**Crystals that contain molybdenum, with mean nearest-neighbour distances**

Given below are mean nearest-neighbour distances of 13 crystals that contain molybdenum, as calculated with PBEsol using VASP 6.6.1. The mean atomic mass is not a calculated result. It follows from the formula.

```json
[
  {"crystal": "CrMoN2 (P4/mmm)", "mean atomic mass (u)": 44, "mean nearest-neighbour distance (Å)": 2.089},
  {"crystal": "AlMoN2 (P3m1)", "mean atomic mass (u)": 38, "mean nearest-neighbour distance (Å)": 1.904},
  {"crystal": "Nb6MoN7 (R-3m)", "mean atomic mass (u)": 54, "mean nearest-neighbour distance (Å)": 2.179},
  {"crystal": "HfMoC (P31m)", "mean atomic mass (u)": 95, "mean nearest-neighbour distance (Å)": 2.156},
  {"crystal": "Zr2Mo3N5 (P-6m2)", "mean atomic mass (u)": 54, "mean nearest-neighbour distance (Å)": 2.186},
  {"crystal": "Zr2HfTaMo2 (Imm2)", "mean atomic mass (u)": 122, "mean nearest-neighbour distance (Å)": 2.813},
  {"crystal": "VMoN (Imma)", "mean atomic mass (u)": 54, "mean nearest-neighbour distance (Å)": 2.000},
  {"crystal": "NiPd2Mo2Si4 (P3m1)", "mean atomic mass (u)": 64, "mean nearest-neighbour distance (Å)": 2.388},
  {"crystal": "BaSr2TiMoO8 (R3m)", "mean atomic mass (u)": 45, "mean nearest-neighbour distance (Å)": 1.945},
  {"crystal": "MoO2 (I4_1/amd)", "mean atomic mass (u)": 43, "mean nearest-neighbour distance (Å)": 1.998},
  {"crystal": "TaV4Mo (F-43m)", "mean atomic mass (u)": 80, "mean nearest-neighbour distance (Å)": 2.615},
  {"crystal": "TaWMo4P6 (Pmm2)", "mean atomic mass (u)": 78, "mean nearest-neighbour distance (Å)": 2.443},
  {"crystal": "NbMoAs2 (P-6m2)", "mean atomic mass (u)": 85, "mean nearest-neighbour distance (Å)": 2.594}
]
```

The largest mean nearest-neighbour distance is found for Zr2HfTaMo2 (2.813 Å), the smallest for AlMoN2 (1.904 Å). A larger mean nearest-neighbour distance mostly goes with a higher mean atomic mass here.

The trend is not followed by NiPd2Mo2Si4 and HfMoC. The mean nearest-neighbour distance of NiPd2Mo2Si4 is larger (2.388 Å, against 2.156 Å for HfMoC), while the mean atomic mass of NiPd2Mo2Si4, at 64 u, is lower than the 95 u of HfMoC. HfMoC and Zr2Mo3N5 have nearly the same mean nearest-neighbour distance (2.156 Å and 2.186 Å), but their mean atomic mass differs clearly: 95 u against 54 u.